The table lists the formation energy and net spin moment per atom outside the frozen 4f shells of 6 crystals that contain magnesium, all calculated with PBE in VASP 6.6.1.

\begin{tabular}{lrrr}
\hline
crystal & structure & formation energy (eV/atom) & net moment per atom, without frozen 4f (μB) \\
\hline
Pr3MgNi14 & R3m & -0.275 & 0.2 \\
Tb11Mg9Ni4 & Cmmm & -0.220 & 0.0 \\
Ho2MgCo2 & Cmmm & -0.196 & 0.3 \\
Dy4MgMn & F-43m & 0.033 & 0.3 \\
Tb6Mg15Fe8Ge & Fm-3m & 0.156 & 0.6 \\
Tm3Mg3Cr8 & Immm & 0.315 & 0.0 \\
\hline
\end{tabular}

Of all entries, Tm3Mg3Cr8 shows the highest formation energy and Pr3MgNi14 the lowest formation energy. For these crystals, the formation energy and the net spin moment per atom outside the frozen 4f shells appear unrelated.